### Computed shear modulus, elastic constant C12 and mean nearest-neighbour distance of crystals that contain tin

The following table holds the shear modulus, elastic constant C12 and mean nearest-neighbour distance of 6 crystals that contain tin. Each value was obtained from an HSEsol calculation in the unnamed plane-wave code.

```
crystal     structure  shear modulus (GPa)  C12 (GPa)  mean nearest-neighbour distance (Å)
InNiSn   half-Heusler                   49         69                                 2.64
Fe2PtSn         F-43m                   52        155                                 2.68
NiPd2Sn        P4/mmm                   74        152                                 2.73
InCuSn   half-Heusler                   27         53                                 2.73
CuPd2Sn        P4/mmm                   56        135                                 2.74
InAuSn   half-Heusler                   20         66                                 2.84
```

The elastic constant C12 is highest for Fe2PtSn (155 GPa). It is lowest for InCuSn (53 GPa). The elastic constant C12 and the shear modulus mostly rise together in this table. Fe2PtSn and NiPd2Sn form an exception. The elastic constant C12 of Fe2PtSn (155 GPa) is higher than that of NiPd2Sn (152 GPa). Even so, the shear modulus of Fe2PtSn (52 GPa) is lower than that of NiPd2Sn (74 GPa). For the 3 crystals that contain indium, the mean elastic constant C12 is 63 GPa. It is 147 GPa for all other crystals.